The calculations used PBEsol as implemented in GPAW. They were carried out for 6 crystals of space group I-42d that contain selenium. The table gives the resulting band gap, lattice parameter c and mean nearest-neighbour distance.

```
crystal  band gap (eV)  c (Å)  mean nearest-neighbour distance (Å)
GaCuSe2            0.1  11.12                                 2.40
InCuSe2            0.0  11.61                                 2.45
TlCuSe2            0.0  11.78                                 2.47
SnSe2              1.0  10.80                                 2.55
KGaSe2             1.7   8.60                                 2.62
NaInSe2            1.4  10.46                                 2.66
```

The largest lattice parameter c in the table belongs to TlCuSe2, with 11.78 Å. The smallest belongs to KGaSe2, with 8.60 Å. The table shows a tendency. A larger lattice parameter c usually comes with a smaller band gap. The series GaCuSe2 11.12 Å, InCuSe2 11.61 Å, TlCuSe2 11.78 Å follows one group of the periodic table downward. Each step raises the lattice parameter c. The 3 crystals that contain copper have a mean lattice parameter c of 11.50 Å. The others have a mean of 9.95 Å.